Crystals that contain gallium compared by band gaps

Using optB88-vdW as implemented in CP2K 2026.2, we obtain the band gaps of 8 crystals that contain gallium, shown in the table. A relaxation with PBEsol provides the crystal structures used here. The calculations do not produce the mean atomic mass, which follows from the chemical formula.

```
crystal,structure,mean atomic mass (u),band gap (eV)
Ga2In5Ag3Au2,Cm,119,0.000
GaAgTeSe,P4mm,96,0.000
Ga8AgPt,C222,86,0.000
GaIn3N4,P-43m,59,0.000
GaInS3,R3c,56,0.289
ScGaN2,R-3m,36,1.507
ScAlGaN3,Imm2,31,1.714
Sc3Al2GaN6,P3m1,29,2.562
```

The band gap mostly decreases as the mean atomic mass increases: a higher mean atomic mass usually comes with a smaller band gap. Averaged over the 3 crystals that contain scandium, the band gap is 1.928 eV, compared with 0.058 eV for the rest.